# Results for crystals that contain tin: effective electron mass and density

Collected below are the effective electron mass and density of 14 crystals that contain tin, obtained from r2SCAN calculations carried out with VASP 6.6.1.

\begin{tabular}{lrrr}
\hline
crystal & structure & electron mass (mₑ) & density (g/cm³) \\
\hline
Cs2SnBr3Cl3 & R3m & 0.49 & 3.91 \\
Mg4ZrSnO8 & P2/m & 0.48 & 4.59 \\
Ba2TiSnO6 & Amm2 & 0.43 & 6.50 \\
Li2MgSnSe4 & Pc & 0.38 & 3.80 \\
Sr3HfSn2O9 & Cmmm & 0.32 & 6.71 \\
Si4SnC5 & Cm & 0.29 & 4.27 \\
ThPdSn & half-Heusler & 0.27 & 9.74 \\
NaLaSn2O6 & Fm-3m & 0.24 & 6.28 \\
GeSnO4 & Cmmm & 0.22 & 6.59 \\
BaMgSn2O6 & P4/mmm & 0.22 & 6.15 \\
Cd2SnO4 & Imma & 0.20 & 6.84 \\
MgAg2SnS4 & I-42m & 0.20 & 4.24 \\
Ge3Sn3N8 & P-6 & 0.18 & 5.68 \\
CdAg2SnS4 & Pmn2\_1 & 0.13 & 4.86 \\
\hline
\end{tabular}

Ordering the crystals by effective electron mass does not bring any clear order into their values of density. The largest effective electron mass in the table, 0.49 mₑ, belongs to Cs2SnBr3Cl3, whereas CdAg2SnS4 has the smallest, 0.13 mₑ.

Calculations of this kind do not show whether all of these crystals can be made. Some of them exist only on paper.